Listed here are 12 crystals of space group P2_1 that contain tin together with their lattice parameter a and band gap, each value having been calculated at the PBEsol level in VASP 6.6.1.

| crystal | a (Å) | band gap (eV) |
|---|---|---|
| CuAgPdSn | 4.87 | 0.00 |
| Ru2SiSn | 4.89 | 0.00 |
| SnCO4 | 4.93 | 1.68 |
| BaSrSn2O4 | 5.16 | 1.60 |
| NbMnSn2 | 5.32 | 0.00 |
| Sn2PN3 | 5.38 | 0.00 |
| SnO2 | 5.40 | 2.07 |
| CaLiSnHO4 | 5.50 | 2.62 |
| HfSnS4 | 6.27 | 0.78 |
| SiSn | 6.27 | 0.00 |
| Ge4SnC | 6.62 | 0.45 |
| Ge4SnPb | 7.36 | 0.00 |

No clear relation between the lattice parameter a and the band gap appears in this table. CuAgPdSn and SnCO4 have nearly the same lattice parameter a, 4.87 Å and 4.93 Å, yet their band gaps differ clearly, at 0.00 eV and 1.68 eV.